### Crystals of space group P2_1/m that contain tin: computed lattice parameter b and band gap

r2SCAN calculations with the unnamed code were performed for 15 crystals of space group P2_1/m that contain tin, and the resulting lattice parameter b and band gap are given in the table. The values of the mean atomic mass are derived from the composition alone and are not results of the calculations.

```json
[
  {"crystal": "HfSnS4", "b (Å)": 3.75, "mean atomic mass (u)": 71, "band gap (eV)": 0.56},
  {"crystal": "SiGeSn2", "b (Å)": 4.29, "mean atomic mass (u)": 85, "band gap (eV)": 0.21},
  {"crystal": "SiSn2Pb", "b (Å)": 4.47, "mean atomic mass (u)": 118, "band gap (eV)": 0.00},
  {"crystal": "AuSn", "b (Å)": 3.77, "mean atomic mass (u)": 158, "band gap (eV)": 0.00},
  {"crystal": "Si3Sn", "b (Å)": 3.95, "mean atomic mass (u)": 51, "band gap (eV)": 0.00},
  {"crystal": "MgSnO2", "b (Å)": 3.53, "mean atomic mass (u)": 44, "band gap (eV)": 2.17},
  {"crystal": "GeSn2As4", "b (Å)": 4.19, "mean atomic mass (u)": 87, "band gap (eV)": 0.00},
  {"crystal": "SiGeSnN4", "b (Å)": 3.12, "mean atomic mass (u)": 39, "band gap (eV)": 2.25},
  {"crystal": "SiSn2C", "b (Å)": 3.88, "mean atomic mass (u)": 69, "band gap (eV)": 0.00},
  {"crystal": "GeSn2P4", "b (Å)": 4.02, "mean atomic mass (u)": 62, "band gap (eV)": 0.00},
  {"crystal": "SiSn2N4", "b (Å)": 3.23, "mean atomic mass (u)": 46, "band gap (eV)": 1.53},
  {"crystal": "TiSnO3", "b (Å)": 3.67, "mean atomic mass (u)": 43, "band gap (eV)": 2.33},
  {"crystal": "GeSn2N4", "b (Å)": 3.31, "mean atomic mass (u)": 52, "band gap (eV)": 0.98},
  {"crystal": "Ge2SnN4", "b (Å)": 3.19, "mean atomic mass (u)": 46, "band gap (eV)": 1.62},
  {"crystal": "CuAg2Sn", "b (Å)": 4.59, "mean atomic mass (u)": 99, "band gap (eV)": 0.00}
]
```

As a general tendency, crystals whose band gap is larger have a lower mean atomic mass. One counterexample is found in HfSnS4, whose band gap is larger than that of Si3Sn (0.56 eV against 0.00 eV) while its mean atomic mass is higher (71 u against 51 u). For the 4 crystals that contain nitrogen, the band gap averages 1.59 eV, against 0.48 eV for all other entries.